**Calculated lattice parameter a, formation energy and band gap of crystals of space group I-42m that contain sulfur**

Below are the lattice parameter a, formation energy and band gap of 10 crystals of space group I-42m that contain sulfur. All values come from calculations with PBE in CP2K 2026.2.

```
crystal,a (Å),formation energy (eV/atom),band gap (eV)
FeCu2SnS4,5.5030,-0.375,0.000
Cu2ZnSnS4,5.4804,-0.483,0.000
CrCu2SnS4,5.6647,-0.395,0.000
ZrHf2TiS8,6.1614,-1.312,0.664
Zr2HfTiS8,6.1960,-1.314,0.686
Hf3TiS8,6.1541,-1.315,0.691
Zr3HfS8,6.2523,-1.390,0.948
Hf3SnS8,6.2068,-1.130,0.965
ScCd2CuS4,5.7178,-0.927,1.139
ScZn2CuS4,5.4386,-1.007,1.551
```

- In general, a larger lattice parameter a goes with a lower formation energy in this table.
- An exception is CrCu2SnS4 against ScZn2CuS4: CrCu2SnS4 has the larger lattice parameter a of the two (5.6647 Å against 5.4386 Å), yet its formation energy of -0.395 eV/atom is higher than that of ScZn2CuS4 (-1.007 eV/atom).
- Also at odds with the tendency are Hf3SnS8 and Hf3TiS8. With 6.2068 Å against 6.1541 Å, Hf3SnS8 has the larger lattice parameter a, while its formation energy is higher (-1.130 eV/atom compared with -1.315 eV/atom for Hf3TiS8).

Usually, PBE gives band gaps that are smaller than those measured.